The table below lists the longitudinal speed of sound, Debye temperature and bulk modulus of 7 crystals that contain cobalt. All values were calculated with PBEsol in the unnamed plane-wave code.

```
crystal       structure  longitudinal speed of sound (km/s)  elastic Debye temperature (K)  bulk modulus (GPa)
Co2SnPb3           Fmm2                                 3.5                         227.98               94.79
Co2Ni4Pt3          C2/m                                 5.2                         399.34              246.61
ScTaMnCo           P4mm                                 5.3                         381.17              175.88
CoPtSi     half-Heusler                                 5.3                         367.32              221.56
FeCo2Ge         Heusler                                 5.8                         415.56              208.17
MnCo2       cubic Laves                                 5.8                         433.20              184.22
TaCo2Rh          P4/mmm                                 6.0                         485.54              278.41
```

The longitudinal speed of sound mostly follows the Debye temperature, so that a higher Debye temperature tends to come with a higher longitudinal speed of sound. One exception is Co2Ni4Pt3 compared with CoPtSi: its Debye temperature is higher, 399.34 K against 367.32 K, but its longitudinal speed of sound of 5.2 km/s is lower than the 5.3 km/s of CoPtSi. At 485.54 K, the Debye temperature of TaCo2Rh is the highest in this set, while Co2SnPb3 has the lowest Debye temperature, 227.98 K.